**Calculated minimum direct gaps for crystals that contain sulfur**

Below you will find 9 crystals that contain sulfur. Their minimum direct gaps were calculated with PBE, and Quantum ESPRESSO 7.5 was the program used. One detail to keep in mind is that the crystal structures were relaxed with PBEsol before these calculations were made. The column with the mean atomic mass is worked out from the formula and is not an output of the calculations.

| crystal | minimum direct gap (eV) | mean atomic mass (u) |
|---|---|---|
| Mg5SeS4 (R3m) | 2.81 | 32.9 |
| Si2CSO (Cc) | 2.80 | 23.2 |
| CaMgSO (R3m) | 2.25 | 28.1 |
| Mg4Zn4Se3S5 (R3m) | 1.86 | 47.2 |
| Zn8SeS7 (P3m1) | 1.66 | 51.7 |
| Cu3BiS3 (R-3) | 0.69 | 70.8 |
| Pb5Te2S3 (R-3m) | 0.43 | 138.7 |
| SnSO (P2_13) | 0.39 | 55.6 |
| Hf2Sn2SeS7 (P1) | 0.32 | 74.8 |

A quick scan shows that the minimum direct gap ranges from 0.32 eV for Hf2Sn2SeS7 up to 2.81 eV for Mg5SeS4. One trend stands out: when the mean atomic mass is higher, the minimum direct gap is in most cases smaller. Looking closely, Mg5SeS4 and Si2CSO do not fit the pattern. The mean atomic mass is 32.9 u for Mg5SeS4 and 23.2 u for Si2CSO, while the minimum direct gap is 2.81 eV for Mg5SeS4 and 2.80 eV for Si2CSO, so the minimum direct gap of Mg5SeS4 is larger. If we average separately, the 3 crystals that contain magnesium reach a mean minimum direct gap of 2.31 eV, and the rest reach 1.05 eV.